## Table of volume per atom, density and formation energy for crystals of space group P2_1

The table below lists the volume per atom, density and formation energy of 8 crystals of space group P2_1. All values were calculated with PET-OMat-S+D3(BJ) in UPET.

| crystal | volume per atom (Å³) | density (g/cm³) | formation energy (eV/atom) |
|---|---|---|---|
| AlInAsN3 | 13.01 | 5.50 | -0.2517 |
| Co2SbAsS2 | 15.02 | 6.98 | -0.5218 |
| NiRuSi2 | 11.86 | 7.56 | -0.6902 |
| AlGaInN3 | 12.32 | 5.70 | -0.7315 |
| ScGaInN3 | 13.73 | 5.47 | -0.7919 |
| AlInBN3 | 9.92 | 5.43 | -0.8063 |
| YAlInN3 | 14.23 | 5.31 | -1.0701 |
| ScAlInN3 | 13.23 | 4.79 | -1.1110 |

The volume per atom spans from 9.92 Å³ for AlInBN3 to 15.02 Å³ for Co2SbAsS2. Sorting by density does not put the volume per atom values into any recognisable order. To obtain the density, divide the mean atomic mass (in u) by the volume per atom (in Å³) and multiply the result by 1.6605. This gives g/cm³. With a density of 5.47 g/cm³ for ScGaInN3 and 5.43 g/cm³ for AlInBN3, the two crystals are almost alike in this respect, yet their volume per atom differs markedly, 13.73 Å³ compared with 9.92 Å³.